Electron affinity and ionisation energy for sheets that contain sulfur

The table lists electron affinity and ionisation energy for 9 sheets that contain sulfur, calculated with rVV10 in Quantum ESPRESSO 7.5. Before these calculations, each structure was relaxed with PBE+D3(BJ).

```json
[
  {"crystal": "WS2", "form": "5 layers", "electron affinity (eV)": 4.2, "ionisation energy (eV)": 5.2},
  {"crystal": "WMoS4", "form": "2 layers", "electron affinity (eV)": 4.3, "ionisation energy (eV)": 5.5},
  {"crystal": "MoS2", "form": "4 layers", "electron affinity (eV)": 4.5, "ionisation energy (eV)": 5.4},
  {"crystal": "MoSeS", "form": "2 layers", "electron affinity (eV)": 4.7, "ionisation energy (eV)": 5.9},
  {"crystal": "PtS2", "form": "2 layers", "electron affinity (eV)": 4.9, "ionisation energy (eV)": 5.7},
  {"crystal": "Sb2S3", "form": "2 layers", "electron affinity (eV)": 5.0, "ionisation energy (eV)": 6.0},
  {"crystal": "HfSeS", "form": "2 layers", "electron affinity (eV)": 5.1, "ionisation energy (eV)": 5.8},
  {"crystal": "SnS2", "form": "turned 180°, S over S", "electron affinity (eV)": 5.5, "ionisation energy (eV)": 6.8},
  {"crystal": "ZrSnS4", "form": "3 layers", "electron affinity (eV)": 6.5, "ionisation energy (eV)": 6.7}
]
```

The largest electron affinity belongs to ZrSnS4 (6.5 eV), the smallest to WS2 (4.2 eV). By and large, the crystals with the higher ionisation energy are also those with the larger electron affinity. WMoS4 and MoS2 break the pattern. The ionisation energy of WMoS4 is higher (5.5 eV against 5.4 eV), but its electron affinity is smaller (4.3 eV against 4.5 eV). The 3 crystals that contain molybdenum have a mean electron affinity of 4.5 eV. The others average 5.2 eV.